The table below lists the longitudinal speed of sound and elastic constant C13 of 14 crystals that contain carbon, all calculated with PET-OMat-S in UPET.

| crystal | longitudinal speed of sound (km/s) | C13 (GPa) |
|---|---|---|
| Ta2W3CN4 (P-6m2) | 5.9 | 222 |
| Co3C (R-3c) | 6.3 | 165 |
| Ti3Al2W3C4 (P3m1) | 6.2 | 137 |
| V4MoAs4C (P3m1) | 6.4 | 137 |
| TiNb3CN3 (P4/mmm) | 7.9 | 135 |
| Ti6CrSiC4 (P-6m2) | 8.5 | 124 |
| TiTaC2 (P4/mmm) | 7.4 | 123 |
| HfTa3C4 (P4/mmm) | 6.2 | 123 |
| Ti4MoAs4C (P3m1) | 5.8 | 116 |
| ZrHfSiC (P4/mmm) | 5.5 | 66 |
| Hf2Ti4CN (P-3m1) | 4.9 | 66 |
| ZrHfInC (P-6m2) | 4.9 | 54 |
| GeSn2C (P-4m2) | 4.3 | 50 |
| GePb3C2 (P6_3mc) | 3.1 | 46 |

The elastic constant C13 is highest for Ta2W3CN4 (222 GPa) and lowest for GePb3C2 (46 GPa). As a general tendency, where the elastic constant C13 is higher, the longitudinal speed of sound is higher too. This does not hold for every pair. Although the elastic constant C13 of Ta2W3CN4 (222 GPa) is higher than that of Ti6CrSiC4 (124 GPa), the longitudinal speed of sound of Ta2W3CN4 is lower: 5.9 km/s against 8.5 km/s. Comparing Ti3Al2W3C4 with TiTaC2 gives another exception. Although Ti3Al2W3C4 has the higher elastic constant C13, at 137 GPa against 123 GPa, its longitudinal speed of sound of 6.2 km/s is lower than the 7.4 km/s found for TiTaC2.